**On the degree of spin polarisation near the Fermi level, net spin moment per atom and density of states near the Fermi level of crystals that contain chromium**

For 16 crystals that contain chromium, the table gives the degree of spin polarisation near the Fermi level, net spin moment per atom and density of states near the Fermi level. The values come from calculations with PBE, carried out in VASP. A separate relaxation with PBEsol supplied the crystal structures. No calculation enters the mean atomic mass. It is derived from the formula of each crystal.

| crystal | degree of spin polarisation (%) | net moment per atom (μB) | mean atomic mass (u) | DOS within 0.2 eV of the Fermi level (states/eV per atom) |
|---|---|---|---|---|
| CrO2 (P4_2/mnm) | 100.0 | 0.67 | 28 | 0.24 |
| Cr4C3N (Pm-3m) | 42.1 | 0.68 | 32 | 0.85 |
| Cr4CN3 (Cmmm) | 40.2 | 0.84 | 33 | 0.75 |
| MnCrP8 (C2) | 54.2 | 0.13 | 35 | 0.28 |
| TaCrO4 (Cmmm) | 98.2 | 0.50 | 49 | 0.09 |
| CrAs (NiAs type) | 22.7 | 1.14 | 63 | 0.58 |
| HfCrN2 (P-3m1) | 27.9 | 0.60 | 65 | 0.30 |
| MnCr3Se4 (P2/m) | 17.2 | 0.09 | 66 | 0.75 |
| CrGa4 (Immm) | 32.2 | 0.37 | 66 | 0.33 |
| Hf2Nb2CrN5 (I4/mmm) | 14.1 | 0.22 | 66 | 0.44 |
| YCrGe2 (Cmcm) | 5.0 | 0.68 | 72 | 0.63 |
| NbCrSe4 (Cmmm) | 34.9 | 0.45 | 77 | 0.52 |
| CrCd2Ge2 (Imm2) | 19.2 | 0.72 | 84 | 0.38 |
| LaCrBiO (P4/nmm) | 28.5 | 0.68 | 104 | 0.51 |
| NbCrTe4 (Cmmm) | 20.0 | 0.44 | 109 | 0.67 |
| CrReTe6 (P4/m) | 13.7 | 0.21 | 125 | 0.83 |

Sorting the crystals by mean atomic mass leaves their net spin moments per atom without a recognizable pattern. The net spin moment per atom is largest for CrAs (1.14 μB). It is smallest for MnCr3Se4 (0.09 μB). HfCrN2 and MnCr3Se4 match closely in mean atomic mass, at 65 u and 66 u respectively. Their net spin moments per atom, 0.60 μB and 0.09 μB, do not.